Calculated density, formation energy and effective hole mass of crystals of space group Cm that contain sulfur

This table gathers calculated values of density, formation energy and effective hole mass for 18 crystals of space group Cm that contain sulfur. The calculations used rVV10 and were run in the unnamed code.

```json
[
  {"crystal": "W4Te5S3", "density (g/cm³)": 8.58, "formation energy (eV/atom)": -0.289, "hole mass (mₑ)": 1.524},
  {"crystal": "W2Mo2Te5Se2S", "density (g/cm³)": 7.91, "formation energy (eV/atom)": -0.269, "hole mass (mₑ)": 1.376},
  {"crystal": "WMo3Te5S3", "density (g/cm³)": 7.08, "formation energy (eV/atom)": -0.407, "hole mass (mₑ)": 1.920},
  {"crystal": "PtSn2Se3S3", "density (g/cm³)": 5.97, "formation energy (eV/atom)": -0.405, "hole mass (mₑ)": 0.368},
  {"crystal": "Mo4Te3S5", "density (g/cm³)": 5.94, "formation energy (eV/atom)": -0.655, "hole mass (mₑ)": 1.140},
  {"crystal": "Ge2SnPbSe3S", "density (g/cm³)": 5.81, "formation energy (eV/atom)": -0.406, "hole mass (mₑ)": 0.641},
  {"crystal": "Ge4Sn2Pb2SeS7", "density (g/cm³)": 5.26, "formation energy (eV/atom)": -0.508, "hole mass (mₑ)": 0.690},
  {"crystal": "Hg3BiSbS2Cl8", "density (g/cm³)": 5.20, "formation energy (eV/atom)": -0.850, "hole mass (mₑ)": 2.275},
  {"crystal": "Mo4TeS7", "density (g/cm³)": 5.20, "formation energy (eV/atom)": -0.855, "hole mass (mₑ)": 0.929},
  {"crystal": "Zr2Hf3SeS9", "density (g/cm³)": 5.18, "formation energy (eV/atom)": -1.658, "hole mass (mₑ)": 0.715},
  {"crystal": "Ge6Sn2TeSe6S", "density (g/cm³)": 5.14, "formation energy (eV/atom)": -0.290, "hole mass (mₑ)": 0.424},
  {"crystal": "Ge4TeSe2S", "density (g/cm³)": 4.92, "formation energy (eV/atom)": -0.241, "hole mass (mₑ)": 0.596},
  {"crystal": "Ga4Te3S", "density (g/cm³)": 4.91, "formation energy (eV/atom)": -0.403, "hole mass (mₑ)": 0.331},
  {"crystal": "Ga4TeSe2S", "density (g/cm³)": 4.71, "formation energy (eV/atom)": -0.523, "hole mass (mₑ)": 0.234},
  {"crystal": "AlGa2In3Se3S3", "density (g/cm³)": 4.43, "formation energy (eV/atom)": -0.600, "hole mass (mₑ)": 0.252},
  {"crystal": "Ga2Se3S2", "density (g/cm³)": 4.30, "formation energy (eV/atom)": -0.375, "hole mass (mₑ)": 0.348},
  {"crystal": "Ga4SeS3", "density (g/cm³)": 4.07, "formation energy (eV/atom)": -0.697, "hole mass (mₑ)": 0.288},
  {"crystal": "Si2Te3S", "density (g/cm³)": 3.97, "formation energy (eV/atom)": -0.130, "hole mass (mₑ)": 1.235}
]
```

The formation energy ranges from -1.658 eV/atom for Zr2Hf3SeS9 to -0.130 eV/atom for Si2Te3S. Across these crystals, the effective hole mass gives little guide to the formation energy.